Band gap, refractive index and effective electron mass of crystals of three elements

Using VASP with AK13, the band gap, refractive index and effective electron mass were calculated for 8 crystals of three elements. The table shows the results. Structures were not relaxed with the method used here but earlier, with r2SCAN.

```
crystal      structure  band gap (eV)  long-wavelength refractive index  electron mass (mₑ)
Ba2Cu2O3          C2/m           2.80                               2.0                 1.1
Al2TeSe4          I4/m           2.10                               2.6                 0.8
ZrIrSb    half-Heusler           1.50                               3.9                 0.4
CaAl2C2          P-3m1           1.47                               2.8                 0.4
SrAl2C2          P-3m1           1.09                               2.8                 0.4
NbRuBi    half-Heusler           0.59                               4.9                 0.3
NbRuAs    half-Heusler           0.51                               4.6                 0.3
NbRuP     half-Heusler           0.42                               4.5                 0.3
```

The refractive index ranges from 2.0 for Ba2Cu2O3 to 4.9 for NbRuBi. A larger effective electron mass mostly goes with a lower refractive index in this table. Averaged over the 3 crystals that contain niobium, the refractive index is 4.7, compared with 2.8 for the rest.